Given: the band gap, mean nearest-neighbour distance and density of 7 crystals of space group Fm-3m that contain oxygen, as calculated with BLYP in SIESTA. Unlike the other columns, the mean atomic mass comes from the formula, not from the calculations.

| crystal | mean atomic mass (u) | band gap (eV) | mean nearest-neighbour distance (Å) | density (g/cm³) |
|---|---|---|---|---|
| TaFePb2O6 | 74.72 | 0.413 | 2.20 | 9.068 |
| Ba2LuNbO6 | 63.85 | 2.850 | 2.25 | 6.784 |
| Ba2ZrTiO6 | 50.97 | 2.220 | 2.22 | 5.830 |
| Ba2ScNbO6 | 50.85 | 2.559 | 2.24 | 5.716 |
| Ba2LaNbO6 | 60.25 | 2.896 | 2.29 | 5.766 |
| Ba2YNbO6 | 55.25 | 2.847 | 2.26 | 5.740 |
| Ba2ZrSnO6 | 58.06 | 2.917 | 2.31 | 6.181 |

At 2.31 Å, the mean nearest-neighbour distance of Ba2ZrSnO6 is the largest. At 2.20 Å, that of TaFePb2O6 is the smallest. As a tendency, the mean nearest-neighbour distance is larger where the band gap is larger. Ba2LuNbO6 breaks this tendency: its band gap is larger than that of Ba2YNbO6 (2.850 eV against 2.847 eV), yet its mean nearest-neighbour distance is smaller (2.25 Å against 2.26 Å). BLYP usually gives volumes slightly larger than measured, and so densities slightly too low.